Densities of states near the Fermi level for a set of crystals that contain calcium

We calculated the densities of states near the Fermi level for 13 crystals that contain calcium using PBEsol in CP2K, and the results are gathered in the table. The geometries used here come from an earlier relaxation with r2SCAN, not with the method that produced the tabulated values. No calculation is behind the mean atomic mass. It is fixed by the composition given in the formula.

\begin{tabular}{lrr}
\hline
crystal & mean atomic mass (u) & DOS within 0.2 eV of the Fermi level (states/eV per atom) \\
\hline
SrCaCu2P2 (P-3m1) & 52.79 & 0.15 \\
Ca2SnPbO6 (P4/mmm) & 50.21 & 0.10 \\
Ca2IrSnO6 (P4/mmm) & 48.71 & 0.37 \\
CaPdS2O (Cmcm) & 45.32 & 0.47 \\
SrCaNb2O6 (I-42m) & 40.95 & 0.27 \\
CaLiGa (P-6m2) & 38.91 & 0.80 \\
Ca2NbSnO6 (P4/mmm) & 38.78 & 0.41 \\
Ca2NbSnO6 (I4/m) & 38.78 & 0.67 \\
Ca2CuCl2O2 (I4/mmm) & 35.23 & 0.13 \\
Ca3Al2Si2 (Immm) & 32.91 & 0.29 \\
Ca2VO4 (I4/mmm) & 27.87 & 0.30 \\
Ca2ScVO6 (P4/mmm) & 27.20 & 0.09 \\
CaCoF6 (R-3m) & 26.62 & 0.63 \\
\hline
\end{tabular}

Within this table, the density of states near the Fermi level and the mean atomic mass look unrelated. The density of states near the Fermi level spans a range from 0.09 states/eV per atom for Ca2ScVO6 up to 0.80 states/eV per atom for CaLiGa, which mark the lowest and highest values in the set.